This section collects surface energy and mean nearest-neighbour distance for 12 films that contain oxygen. All values are my own MACE-MPA-0 results from MACE.

| crystal | crystal structure | film | surface energy (J/m²) | mean nearest-neighbour distance (Å) |
|---|---|---|---|---|
| TiFe2O5(001) | Cmcm | 15.2 Å | 0.95 | 1.9184 |
| InGaZnO4(11-20) | R3m | 8.3 Å | 1.01 | 1.9754 |
| HfGeO4(001) | I4_1/a | 5.2 Å | 0.86 | 1.8515 |
| HfTiO4(100) | I-4m2 | 3.9 Å | 0.59 | 1.9036 |
| HfO2(001) | P2_1/c | 13.2 Å | 1.24 | 2.0230 |
| ScInO3(11-20) | R3c | 5.5 Å | 1.27 | 2.0501 |
| BeO(11-20) | wurtzite | 13.5 Å | 1.49 | 1.6198 |
| ZnCdO2(11-20) | P3m1 | 5.1 Å | 0.68 | 1.9912 |
| HfSnO4(010) | Cmmm | 6.9 Å | 0.92 | 2.0057 |
| ZrHfO4(001) | P2_1 | 5.2 Å | 1.95 | 2.0043 |
| MgZnCdO3(11-20) | P3m1 | 4.6 Å | 1.24 | 1.9611 |
| TaO2(110) | I4_1/amd | 5.7 Å | 1.48 | 1.9432 |

Sorting by surface energy does not bring the mean nearest-neighbour distance into any clear order.